The table holds calculated density, bulk modulus and band gap. It covers 12 crystals that contain tellurium. The calculations used PBEsol in VASP.

| crystal | structure | density (g/cm³) | bulk modulus (GPa) | band gap (eV) |
|---|---|---|---|---|
| K3NaTeSeO6 | P3 | 3.5 | 28 | 3.836 |
| Mg2Cd2Te2SeS | Pmm2 | 4.5 | 45 | 1.111 |
| Mg2Cd4Te5Se | Pmm2 | 5.1 | 41 | 1.048 |
| ZnCd3Te4 | P-43m | 5.8 | 44 | 0.752 |
| CdTe | R3m | 5.8 | 41 | 0.670 |
| ZnCd2Te3 | P3m1 | 5.8 | 44 | 0.652 |
| Zn3HgTe4 | P3m1 | 6.4 | 47 | 0.379 |
| InTe | P6_3/mmc | 5.6 | 32 | 0.000 |
| AlAgTe2 | Amm2 | 5.3 | 47 | 0.000 |
| GeBiTe2 | P2/m | 7.6 | 53 | 0.000 |
| AgAuTe | Cmcm | 9.8 | 42 | 0.000 |
| GaInTe2 | P4/mmm | 6.7 | 51 | 0.000 |

- Of the crystals listed, 3 contain selenium. Mean band gap: 1.998 eV. Mean for the remainder: 0.273 eV.
- In most cases a higher density goes with a smaller band gap. This is a tendency, not a law.
- Not every pair fits. For ZnCd3Te4 the density is 5.8 g/cm³ and the band gap is 0.752 eV. For AlAgTe2 they are 5.3 g/cm³ and 0.000 eV. The band gap of ZnCd3Te4 is larger, although its density is higher.